**Results: net spin moments per atom for crystals of space group P-3m1**

I used the unnamed code with PBEsol to calculate the net spin moments per atom of the 8 crystals of space group P-3m1 in this table. Unlike the other columns, the mean atomic mass follows directly from the formula.

<table>
<tr><th>crystal</th><th>net moment per atom (μB)</th><th>mean atomic mass (u)</th></tr>
<tr><td>Sr2MnSiO6</td><td>0.30</td><td>35</td></tr>
<tr><td>Sr2MnGeO6</td><td>0.30</td><td>40</td></tr>
<tr><td>Sr2MnSnO6</td><td>0.30</td><td>44</td></tr>
<tr><td>Sr2MnPbO6</td><td>0.30</td><td>53</td></tr>
<tr><td>FeHgSb2</td><td>0.33</td><td>125</td></tr>
<tr><td>Mn2ZnHgSb4</td><td>0.63</td><td>108</td></tr>
<tr><td>Pr2SeO2</td><td>0.80</td><td>79</td></tr>
<tr><td>CrFe2</td><td>1.21</td><td>55</td></tr>
</table>

As a rule in this table, a larger net spin moment per atom goes together with a higher mean atomic mass. One pair that does not fit is CrFe2 (net spin moment per atom 1.21 μB, mean atomic mass 55 u) and FeHgSb2 (net spin moment per atom 0.33 μB, mean atomic mass 125 u). The net spin moment per atom of CrFe2 is larger, and still its mean atomic mass is lower. Among the entries, 4 crystals contain strontium. Their mean net spin moment per atom is 0.30 μB, while the others average 0.74 μB.